The table below lists the effective electron mass and effective hole mass of 10 crystals of four elements, all calculated with PBE+rVV10L in VASP 6.6.1. These calculations start from structures that had already been relaxed with PBEsol.

| crystal | structure | electron mass (mₑ) | hole mass (mₑ) |
|---|---|---|---|
| Zn2GaCuS4 | I-42m | 0.159 | 0.4 |
| ScNbPb2O6 | Fm-3m | 0.270 | 0.5 |
| Sr3ScNbO7 | I4mm | 0.425 | 1.6 |
| Cd2SiGeO6 | R-3 | 0.226 | 1.9 |
| In2SiGeO7 | Cm | 0.294 | 2.0 |
| HfCd2GeO6 | R3 | 0.278 | 2.2 |
| MgZn3Cd4Te8 | I-4m2 | 0.082 | 0.2 |
| MgCd5Se3S3 | P3m1 | 0.105 | 0.3 |
| BeCdSeS | R3m | 0.160 | 0.3 |
| ScGa2InO6 | P-3m1 | 0.298 | 2.3 |

As a rough rule in this table, the effective electron mass is larger for crystals whose effective hole mass is larger, although not every pair follows it. One pair that goes against the trend is HfCd2GeO6 and Sr3ScNbO7. The effective hole mass is 2.2 mₑ for HfCd2GeO6 and 1.6 mₑ for Sr3ScNbO7, while the effective electron mass is 0.278 mₑ and 0.425 mₑ, so the effective electron mass of HfCd2GeO6 is smaller despite its larger effective hole mass. The mean effective electron mass is 0.298 mₑ over the 6 crystals that contain oxygen and 0.127 mₑ over the others.

Keep in mind that this kind of calculation says nothing about whether every one of these crystals can be made. Some are known only on paper.